Below are the ionisation energy and band gap for 10 films that contain cadmium. I obtained every value from PBE+D4 calculations run in CP2K 2026.2.

```
crystal           crystal structure                     film  ionisation energy (eV)  band gap (eV)
Cd2BiAs(010)                      –   8 Å, Bi at the surface                     4.0           0.27
Cd2SbAs(010)                      –   8 Å, Sb at the surface                     4.2           0.47
CdAs(010)                         –   8 Å, As at the surface                     4.4           0.65
Cd2AsP(010)                       –    8 Å, P at the surface                     4.6           0.65
Cd3TeSe2(110)                     –  13 Å, Te at the surface                     5.2           0.92
ZnCdTe2(11-20)                 P3m1                    4.5 Å                     5.6           2.63
CdSe(10-10)                wurtzite                   18.7 Å                     5.7           0.98
Cd2HgSeS2(11-20)               P3m1                    4.2 Å                     5.7           1.80
Cd3Se2S(110)                      –   13 Å, S at the surface                     5.8           1.14
CaCdF4(11-20)                  R-3m                    7.6 Å                     7.0           3.80
```

Broadly, a crystal with a higher ionisation energy also has a larger band gap in these results. The trend does not hold for Cd3Se2S(110) and ZnCdTe2(11-20). Although the ionisation energy of Cd3Se2S(110) is higher (5.8 eV compared with 5.6 eV), its band gap of 1.14 eV is smaller than the 2.63 eV of ZnCdTe2(11-20). Among these results, Cd2BiAs(010) has the lowest ionisation energy (4.0 eV) and CaCdF4(11-20) the highest ionisation energy (7.0 eV).